# Computed net spin moment per atom, density of states near the Fermi level and degree of spin polarisation near the Fermi level for crystals of three elements

In the following table, 8 crystals of three elements are compared by their net spin moment per atom, density of states near the Fermi level and degree of spin polarisation near the Fermi level, as calculated with WC in FLEUR MaX-R8.1. Structural relaxation preceded the calculations and was carried out with PBEsol. No calculation is involved in the mean atomic mass, which is obtained from the formula of each crystal.

| crystal | mean atomic mass (u) | net moment per atom (μB) | DOS within 0.2 eV of the Fermi level (states/eV per atom) | degree of spin polarisation (%) |
|---|---|---|---|---|
| Al2Co3Cu3 (Amm2) | 52.68 | 0.282 | 0.912 | 49.2 |
| NbMn2Al (Heusler) | 57.44 | 0.494 | 0.760 | 92.3 |
| Mn3InC (Pm-3m) | 58.33 | 0.841 | 0.831 | 38.0 |
| Ga2Fe4Co (R-3m) | 60.25 | 1.217 | 0.788 | 16.9 |
| LaMn2Co3 (P6/mmm) | 70.93 | 1.104 | 1.107 | 14.1 |
| Fe3Ni4Pt (Pmmm) | 74.67 | 1.362 | 0.864 | 55.0 |
| Fe3Co3Pt2 (Pmmm) | 91.81 | 1.696 | 1.061 | 42.8 |
| Gd2SiGe (Amm2) | 103.80 | 3.627 | 0.695 | 26.3 |

Across the table, the mean atomic mass is usually higher where the net spin moment per atom is larger. Against this tendency, the mean atomic mass of Ga2Fe4Co is lower than that of LaMn2Co3, 60.25 u as opposed to 70.93 u, even though Ga2Fe4Co has the larger net spin moment per atom of the two (1.217 μB as opposed to 1.104 μB). Values of the net spin moment per atom extend from 3.627 μB in the case of Gd2SiGe to 0.282 μB in the case of Al2Co3Cu3.